Below are the formation energy, lattice parameter a and density for 12 crystals of space group P-3m1 that contain nitrogen. All values were calculated with PBE using SIESTA.

| crystal | formation energy (eV/atom) | a (Å) | density (g/cm³) |
|---|---|---|---|
| Ti5NbN6 | -1.8234 | 3.025 | 5.8 |
| Zr5NbN6 | -1.8299 | 3.235 | 7.3 |
| CrMoN2 | -0.6153 | 2.794 | 7.9 |
| VMo2N3 | -0.8405 | 2.833 | 8.1 |
| VMo3N4 | -0.7817 | 2.849 | 8.3 |
| Hf5TiC2N4 | -1.6119 | 3.219 | 12.0 |
| ZrHf5C2N4 | -1.6256 | 3.259 | 12.1 |
| Hf5NbC2N4 | -1.5733 | 3.231 | 12.4 |
| Ta2NbN3 | -1.1669 | 2.930 | 12.5 |
| Hf5NbN6 | -1.7832 | 3.206 | 12.7 |
| HfW2N3 | -0.5921 | 3.091 | 15.0 |
| TaW3N4 | -0.5881 | 2.875 | 15.6 |

Of all the crystals listed, ZrHf5C2N4 has the largest lattice parameter a (3.259 Å) and CrMoN2 the smallest (2.794 Å). In most cases, a crystal with a larger lattice parameter a has a lower formation energy.

Against this tendency, Hf5NbC2N4 has a larger lattice parameter a than Ti5NbN6 (3.231 Å against 3.025 Å) and still a higher formation energy (-1.5733 eV/atom against -1.8234 eV/atom). For Ti5NbN6 3.025 Å, Zr5NbN6 3.235 Å, Hf5NbN6 3.206 Å, where a single element moves down its group, the lattice parameter a shows no steady trend.